For 12 point defects in crystals that contain germanium the substitution energy and density of states near the Fermi level were computed with LDA, using CP2K, and the results are listed below.

```
crystal   crystal structure                      defect  substitution energy (eV)  DOS within 0.4 eV of the Fermi level (states/eV per atom)
Si5Ge3C2                R3m   P-doped, cell of 30 atoms                    -1.800                                                      0.155
GeSb2Te4               R-3m  Cd-doped, cell of 28 atoms                    -0.287                                                      0.421
Si3GeC2               I-4m2  As-doped, cell of 30 atoms                     0.088                                                      0.156
Ge2Sn                  P3m1  In-doped, cell of 24 atoms                     0.248                                                      0.138
SiGe2Pb               P-4m2  As-doped, cell of 32 atoms                     0.301                                                      0.147
SiGeSn2                P3m1  Sb-doped, cell of 32 atoms                     0.329                                                      0.180
GeSn                   P3m1   P-doped, cell of 24 atoms                     0.429                                                      0.176
Si4Ge3C                 R3m  Co-doped, cell of 32 atoms                     1.075                                                      0.171
Si3Ge2C                P3m1  Sn-doped, cell of 24 atoms                     1.098                                                      0.149
Si4GeSn3              P-43m  Bi-doped, cell of 32 atoms                     1.202                                                      0.129
Si2GeSn                P3m1   C-doped, cell of 32 atoms                     1.643                                                      0.073
Ge                     Ia-3   C-doped, cell of 32 atoms                     2.313                                                      0.210
```

Looking at the substitution energy, the range runs from -1.800 eV for P-doped Si5Ge3C2 up to 2.313 eV for C-doped Ge. I could not see any consistent connection between the substitution energies and the densities of states near the Fermi level in this set.

The defect energies are for neutral defects, with atoms exchanged with the pure elements.